The table lists 15 point defects in crystals that contain tantalum with their distance to the site's neighbours and change in volume per atom, calculated with SevenNet-0 in SevenNet.

<table>
<tr><th>crystal</th><th>crystal structure</th><th>defect</th><th>mean distance to neighbours (Å)</th><th>change in volume (%)</th></tr>
<tr><td>TaSiC2</td><td>P3m1</td><td>16.7% V</td><td>1.951</td><td>-2.0</td></tr>
<tr><td>TaNbAl2N4O2</td><td>P1</td><td>25% C</td><td>1.976</td><td>3.7</td></tr>
<tr><td>LaTaO4</td><td>P2_1/c</td><td>Mo-doped, cell of 24 atoms</td><td>2.013</td><td>-0.1</td></tr>
<tr><td>LiTaGeO5</td><td>C2/c</td><td>In-doped, cell of 32 atoms</td><td>2.036</td><td>2.6</td></tr>
<tr><td>Li2TaNbO6</td><td>R3</td><td>Zr-doped, cell of 40 atoms</td><td>2.116</td><td>1.0</td></tr>
<tr><td>TiTaV2C4</td><td>P2/c</td><td>12.5% Cr</td><td>2.120</td><td>-0.3</td></tr>
<tr><td>Ta2NiO6</td><td>P4_2/mnm</td><td>Cr-doped, cell of 36 atoms</td><td>2.147</td><td>0.6</td></tr>
<tr><td>TaNbS8</td><td>P422</td><td>6.25% Se</td><td>2.290</td><td>1.3</td></tr>
<tr><td>Ba2HfTaO6</td><td>P4/mmm</td><td>Cl-doped, cell of 30 atoms</td><td>2.368</td><td>3.7</td></tr>
<tr><td>Ta2Nb2AsP3</td><td>C2</td><td>8.33% Si</td><td>2.609</td><td>0.4</td></tr>
<tr><td>Ta4Co2N</td><td>Fd-3m</td><td>Cu-doped, cell of 28 atoms</td><td>2.741</td><td>0.4</td></tr>
<tr><td>TaNbCr4</td><td>F-43m</td><td>Mn-doped, cell of 24 atoms</td><td>2.876</td><td>-1.5</td></tr>
<tr><td>TiTaNbAl9</td><td>Fmm2</td><td>11.1% In</td><td>2.886</td><td>3.0</td></tr>
<tr><td>Ti5TaAl2C4</td><td>P3m1</td><td>12.5% Zn</td><td>3.003</td><td>0.1</td></tr>
<tr><td>TiTaW2</td><td>P-3m1</td><td>11.1% Hf</td><td>3.022</td><td>1.0</td></tr>
</table>

Averaged over the 3 crystals that contain carbon, the change in volume per atom is -0.7 %. Over the remaining crystals it is 1.3 %. The change in volume per atom is of no clear help in judging the distance to the site's neighbours for these crystals.